Calculated formation energy, electron mean free path at 300 K and lattice parameter a of crystals of space group P-3m1 that contain carbon

Listed below are the formation energy, electron mean free path at 300 K and lattice parameter a of 12 crystals of space group P-3m1 that contain carbon, as calculated with PBEsol in the unnamed plane-wave code.

```
crystal  formation energy (eV/atom)  electron mean free path at 300 K (nm)  a (Å)
ZrHf2C3                     −0.9817                                  22.77  3.272
Zr2TiC3                     −0.8806                                  19.40  3.225
TiNbAlC                     −0.6818                                  12.58  3.063
TiAlWC                      −0.4347                                   9.58  3.006
Ti2TaC3                     −0.8884                                   8.40  3.080
Hf2CO                       −1.7692                                   5.89  3.158
ZrNb2C3                     −0.7509                                   5.14  3.196
VWC2                        −0.1377                                   3.08  2.878
TaMoC2                      −0.1250                                   2.62  2.974
Zr2VC3                      −0.7094                                   2.35  3.183
HfNbC2                      −0.3432                                   2.20  3.177
Zr2PC                       −1.0215                                   2.13  3.413
```

No clear relation between formation energy and electron mean free path at 300 K is apparent in this table. The electron mean free path at 300 K is longest for ZrHf2C3 (22.77 nm) and shortest for Zr2PC (2.13 nm).